Crystals of space group Cmmm that contain oxygen: band gap on the k-point mesh and volume per atom

For 8 crystals of space group Cmmm that contain oxygen, we worked out the band gap on the k-point mesh and volume per atom. The method was PBE+U, and the program was VASP. The table shows the values. Zero stands for any gap under 0.1 eV.

```
crystal	gap on the k-point mesh (eV)	volume per atom (Å³)
Sr2MnCu2O5	0.4	14.17
NaTm4CrO8	2.4	12.30
LiFe5O4F8	2.4	11.19
Ba2Y2Fe4O11	0.8	12.76
Sr4NiMoO8	1.7	14.20
EuCoO2	0.6	13.88
MnFe2O3	0.7	10.93
NaLa4FeO8	1.6	14.38
```

NaLa4FeO8 has the largest volume per atom in the table, at 14.38 Å³. MnFe2O3 has the smallest volume per atom, at 10.93 Å³. For these crystals, the band gap on the k-point mesh does not follow the volume per atom in any clear way. Sr2MnCu2O5 and Sr4NiMoO8 have almost the same volume per atom, 14.17 Å³ and 14.20 Å³. But their band gap on the k-point mesh is clearly different: 0.4 eV for Sr2MnCu2O5 and 1.7 eV for Sr4NiMoO8.